### Results for crystals of four elements: bulk modulus, elastic constant C44, transverse speed of sound and elastic constant C33

The table lists the bulk modulus, elastic constant C44, transverse speed of sound and elastic constant C33 of 11 crystals of four elements, as calculated with SevenNet-l3i5 in SevenNet.

```
crystal             bulk modulus (GPa)  C44 (GPa)  transverse speed of sound (km/s)  C33 (GPa)
InTlSeS (R3m)                       43      18.85                             1.607         65
GaCdSbSe (R3m)                      38      14.44                             1.729         70
Zn2CdHgS4 (P3m1)                    59      16.16                             1.918        109
Na3Sc3Ga2N6 (P-6)                   80      47.68                             3.432        216
La2LuAlO6 (R-3)                    159      51.82                             2.875        251
TiAlBi2O6 (P4/mmm)                 182      60.58                             2.705        272
ZrHfVN3 (P3m1)                     226     113.31                             3.206        314
TiNb2CN2 (P3m1)                    264     143.84                             4.097        396
ZrHfNbN3 (I4mm)                    270      81.12                             3.329        401
Zr2HfTiN4 (I-4m2)                  259     100.78                             3.916        517
CrW3MoN5 (P3m1)                    352      32.87                             2.425        662
```

The bulk modulus is highest for CrW3MoN5 and lowest for GaCdSbSe, with values of 352 GPa and 38 GPa respectively. Crystals with a higher bulk modulus mostly have a higher elastic constant C33 as well. An exception is seen for InTlSeS and GaCdSbSe: InTlSeS has the higher bulk modulus of the two (43 GPa against 38 GPa), yet its elastic constant C33 is lower (65 GPa against 70 GPa).